**Data on defect formation energy, maximum gap near the Fermi level and maximum shift of a host atom for point defects in crystals that contain chlorine**

Values of defect formation energy, maximum gap near the Fermi level and maximum shift of a host atom are given for 8 point defects in crystals that contain chlorine. All were calculated with PBE in GPAW.

```json
[
  {"crystal": "Li5PCl2", "crystal structure": "P2/m", "defect": "Li vacancy (site 3 of 5), cell of 31 atoms", "defect formation energy (eV)": 1.7, "max. gap near the Fermi level (eV)": 1.84, "max. shift of a host atom (Å)": 1.23},
  {"crystal": "KNaCl2", "crystal structure": "R-3m", "defect": "O interstitial, cell of 29 atoms", "defect formation energy (eV)": 1.2, "max. gap near the Fermi level (eV)": 3.33, "max. shift of a host atom (Å)": 0.55},
  {"crystal": "Bi4BrCl3O4", "crystal structure": "Amm2", "defect": "Br interstitial, cell of 25 atoms", "defect formation energy (eV)": 2.0, "max. gap near the Fermi level (eV)": 0.26, "max. shift of a host atom (Å)": 2.56},
  {"crystal": "Tl3Br2Cl", "crystal structure": "P-6m2", "defect": "Tl interstitial, −2.4% biaxial strain in the (0001) plane, cell of 25 atoms", "defect formation energy (eV)": 1.1, "max. gap near the Fermi level (eV)": 0.82, "max. shift of a host atom (Å)": 0.86},
  {"crystal": "CsRbZrCl6", "crystal structure": "F-43m", "defect": "Li interstitial, cell of 37 atoms", "defect formation energy (eV)": -0.5, "max. gap near the Fermi level (eV)": 3.60, "max. shift of a host atom (Å)": 0.11},
  {"crystal": "Rb2TeCl6", "crystal structure": "Fm-3m", "defect": "Cl interstitial, cell of 37 atoms", "defect formation energy (eV)": 1.2, "max. gap near the Fermi level (eV)": 1.68, "max. shift of a host atom (Å)": 2.16},
  {"crystal": "Li2BrCl", "crystal structure": "R-3m", "defect": "Cl-on-Br antisite, cell of 28 atoms", "defect formation energy (eV)": -0.5, "max. gap near the Fermi level (eV)": 5.10, "max. shift of a host atom (Å)": 0.11},
  {"crystal": "Na2BrCl", "crystal structure": "R-3m", "defect": "Na interstitial, cell of 29 atoms", "defect formation energy (eV)": 2.3, "max. gap near the Fermi level (eV)": 4.07, "max. shift of a host atom (Å)": 0.48}
]
```

Where the maximum gap near the Fermi level is larger, the maximum shift of a host atom is mostly smaller. An exception is the Li vacancy in Li5PCl2: its maximum gap near the Fermi level is larger than that of the Tl interstitial in Tl3Br2Cl (1.84 eV against 0.82 eV), but its maximum shift of a host atom is larger (1.23 Å against 0.86 Å). The maximum gap near the Fermi level is largest for the Cl-on-Br antisite in Li2BrCl (5.10 eV) and smallest for the Br interstitial in Bi4BrCl3O4 (0.26 eV). All defects are in the neutral charge state, and their energies are given for exchange of atoms with the pure elements.